The table lists 9 crystals of three elements with their Young's modulus and minimum direct gap, calculated with r2SCAN in the unnamed plane-wave code.

```
crystal          structure  Young's modulus (GPa)  minimum direct gap (eV)
SrCaTe2             P4/mmm                   59.4                    2.068
CsPbBr3   cubic perovskite                   24.1                    2.048
MgCdS2               P-4m2                   51.4                    2.633
YNbO4                 C2/c                  166.9                    4.310
Sc2InN3             P4/mmm                  336.7                    0.757
ZnSnO3                C2/m                  135.8                    1.552
Zn2CdO3             P6_3mc                   80.7                    0.545
Li2GeSe3                Cm                   26.2                    0.156
Cd3SeS2               Imm2                   45.0                    1.305
```

The minimum direct gap and the Young's modulus vary here without a clear connection. Among these crystals, CsPbBr3 has the lowest Young's modulus, 24.1 GPa, while that of Sc2InN3 is highest, 336.7 GPa.